## Results for crystals that contain magnesium: formation energy and density

The values in this table come from PBE calculations in GPAW 26.7.0 and cover the formation energy and density of 12 crystals that contain magnesium.

```
crystal              formation energy (eV/atom)  density (g/cm³)
MgZn4GaOs2 (R-3m)                          0.21            10.45
MgCdPb2O6 (R3)                            -1.26             7.97
MgPb (R-3m)                               -0.07             7.20
MgIn3 (Cu3Au type)                        -0.05             6.11
MgCdHg2Te4 (Pmm2)                         -0.43             6.06
MgSnTeSe (R3m)                            -0.64             5.32
Mg2CdHgTe3S (Pmm2)                        -0.65             4.97
Mg2Zn2SiGeO8 (Imm2)                       -2.08             4.72
MgZn2O3 (Imm2)                            -1.81             4.58
MgMnSe2 (P-4m2)                           -0.84             3.82
Mg4PI5 (P-62m)                            -0.93             3.53
MgO (P6_3/mmc)                            -2.65             2.94
```

The table shows a tendency for the formation energy to increase along with the density. MgCdPb2O6 departs from this tendency: its density is higher than that of MgSnTeSe (7.97 g/cm³ against 5.32 g/cm³), yet its formation energy is lower (-1.26 eV/atom against -0.64 eV/atom). Another exception involves Mg2Zn2SiGeO8 and Mg4PI5. The density of Mg2Zn2SiGeO8 is higher than that of Mg4PI5, at 4.72 g/cm³ versus 3.53 g/cm³, but its formation energy of -2.08 eV/atom is lower than the -0.93 eV/atom of Mg4PI5.